Survey of volume per atom, net spin moment per atom, formation energy and band gap on the k-point mesh in crystals of four elements

This table brings together the volume per atom, net spin moment per atom, formation energy and band gap on the k-point mesh of 8 crystals of four elements. The numbers come from calculations with PBE+U in VASP 6.6.1. Zero stands for any gap under 0.1 eV.

```
crystal       structure  volume per atom (Å³)  net moment per atom (μB)  formation energy (eV/atom)  gap on the k-point mesh (eV)
Ba3CaCo2O6           Cm                  16.6                     0.000                       −2.39                          1.56
YMnAgO4            Pbcm                  12.6                     0.429                       −2.19                          0.00
Eu2Fe2CoGe5        Ibam                  17.6                     1.184                       −0.31                          0.00
BaCoC2O6           C2/m                  12.7                     0.000                       −2.17                          2.77
Ba2Mn3Pd7O14       C2/m                  14.0                     0.192                       −1.47                          0.00
CoCuGeO4           Imma                  10.7                     0.286                       −1.51                          0.00
BaFeSiO4           Pnma                  15.1                     0.000                       −2.85                          3.00
NaFe4Ag3F12          Pm                  13.4                     0.000                       −2.21                          1.52
```

Sorting the table by band gap on the k-point mesh shows that the net spin moment per atom mostly goes the other way, so a larger band gap on the k-point mesh tends to go with a smaller net spin moment per atom. Averaged over the 4 crystals that contain barium, the net spin moment per atom is 0.048 μB. For the others it is 0.475 μB.